Films with (11-20) faces that contain fluorine: band gap, mean nearest-neighbour distance and surface energy

Below are the band gap, mean nearest-neighbour distance and surface energy of 8 films with (11-20) faces that contain fluorine. Each value was computed with PBE in the unnamed code.

| crystal | crystal structure | film | band gap (eV) | mean nearest-neighbour distance (Å) | surface energy (J/m²) |
|---|---|---|---|---|---|
| KCaCO3F(11-20) | P-6m2 | 12.9 Å | 3.94 | 1.7816 | 0.42 |
| PdPtF6(11-20) | R-3 | 5.3 Å | 0.00 | 1.9288 | 0.56 |
| Li2ClF(11-20) | P3m1 | 10.7 Å | 5.55 | 1.9539 | -0.04 |
| RbTlSnF6(11-20) | P3m1 | 6.2 Å | 4.85 | 2.1388 | 0.17 |
| CaClF(11-20) | P6_3/mmc | 9.8 Å | 4.95 | 2.4382 | 0.51 |
| LuYSe2F2(11-20) | R-3m | 8.1 Å | 2.25 | 2.4484 | 0.56 |
| Ag2F(11-20) | CdI2 type | 6.1 Å | 0.00 | 2.4542 | 0.59 |
| CaIF(11-20) | P6_3/mmc | 11.0 Å | 3.70 | 2.4738 | 0.12 |

As a rule, a higher surface energy goes with a smaller band gap, though not in every case. CaClF(11-20) and CaIF(11-20) run against this tendency. Although the surface energy of CaClF(11-20) is higher, 0.51 J/m² as against 0.12 J/m², its band gap (4.95 eV) is larger than that of CaIF(11-20) (3.70 eV).